# Elastic constant C12 and mean nearest-neighbour distance across crystals that contain scandium

The table below lists the elastic constant C12 and mean nearest-neighbour distance of 15 crystals that contain scandium, all calculated with SevenNet-l3i5+D3(BJ) in SevenNet.

| crystal | structure | C12 (GPa) | mean nearest-neighbour distance (Å) |
|---|---|---|---|
| ScAlGa2O6 | R3 | 170 | 1.930 |
| LaScTa2O8 | I-4 | 181 | 1.967 |
| MgScGaO4 | R3m | 127 | 1.976 |
| Sc2AlInO6 | P-6m2 | 172 | 2.003 |
| ScZnTlO4 | R3m | 132 | 2.065 |
| LuScO3 | R3m | 146 | 2.085 |
| Sc3SbO6 | R3 | 119 | 2.094 |
| Sc4AlN5 | I4/mmm | 119 | 2.123 |
| Y2ScInO6 | R3 | 143 | 2.133 |
| LaY2ScO6 | R3 | 130 | 2.178 |
| GdScF6 | P-3m1 | 71 | 2.183 |
| Sc8AlGaN10 | R-3m | 140 | 2.194 |
| La5ScO9 | R3 | 100 | 2.269 |
| LuScNi2Sb2 | R3m | 92 | 2.626 |
| ScPdAs | half-Heusler | 124 | 2.650 |

- The mean nearest-neighbour distance runs from 1.930 Å for ScAlGa2O6 up to 2.650 Å for ScPdAs.
- Mean nearest-neighbour distance and elastic constant C12 tend to move in opposite directions here. The crystals with a larger mean nearest-neighbour distance mostly show a lower elastic constant C12.
- This does not hold for Sc8AlGaN10 and Sc3SbO6, though: the mean nearest-neighbour distance of Sc8AlGaN10 is larger (2.194 Å compared with 2.094 Å), yet its elastic constant C12 is higher than that of Sc3SbO6 (140 GPa compared with 119 GPa).